On the density of states near the Fermi level and degree of spin polarisation near the Fermi level of crystals that contain gold

We calculated the density of states near the Fermi level and degree of spin polarisation near the Fermi level of 17 crystals that contain gold with WC in FLEUR MaX-R8.1. The table reports the results. The structures used here come from an earlier relaxation with PBEsol.

| crystal | structure | DOS within 0.2 eV of the Fermi level (states/eV per atom) | degree of spin polarisation (%) |
|---|---|---|---|
| HoAuSn | half-Heusler | 6.081 | 96 |
| NdAuPb | P6_3mc | 5.649 | 95 |
| NdAuPb | P-3m1 | 5.496 | 88 |
| NdAuPb | P6_3/mmc | 4.068 | 90 |
| Ni3Au | Cu3Au type | 1.659 | 77 |
| Ni3Au | R-3m | 1.458 | 74 |
| Ni2AgAu | Pmm2 | 1.164 | 61 |
| VAu2 | Immm | 1.073 | 70 |
| FeCo2Ni4Au | Pmm2 | 1.002 | 67 |
| FeAu7 | Fm-3m | 0.976 | 67 |
| FeAuPt2 | P4/mmm | 0.952 | 64 |
| Mn3Zn2Au | Cmmm | 0.856 | 57 |
| Mn2AlAu | Pmmm | 0.804 | 44 |
| Co2AuSn | P4/mmm | 0.760 | 63 |
| FeAu3 | C2/m | 0.687 | 61 |
| MnAu2 | I4/mmm | 0.312 | 1 |
| Mn2NiAuSb2 | R3m | 0.291 | 23 |

Of all crystals in the table, HoAuSn has the highest degree of spin polarisation near the Fermi level, at 96 %. The lowest degree of spin polarisation near the Fermi level belongs to MnAu2, at 1 %. Where the density of states near the Fermi level is higher, the degree of spin polarisation near the Fermi level is usually higher too. One exception is Ni2AgAu. Its density of states near the Fermi level of 1.164 states/eV per atom exceeds the 0.976 states/eV per atom of FeAu7, but its degree of spin polarisation near the Fermi level (61 %) is lower than that of FeAu7 (67 %). The tendency also fails for Mn3Zn2Au and Co2AuSn. The density of states near the Fermi level is higher for Mn3Zn2Au (0.856 states/eV per atom) than for Co2AuSn (0.760 states/eV per atom). The degree of spin polarisation near the Fermi level, by contrast, is lower for Mn3Zn2Au (57 %) than for Co2AuSn (63 %).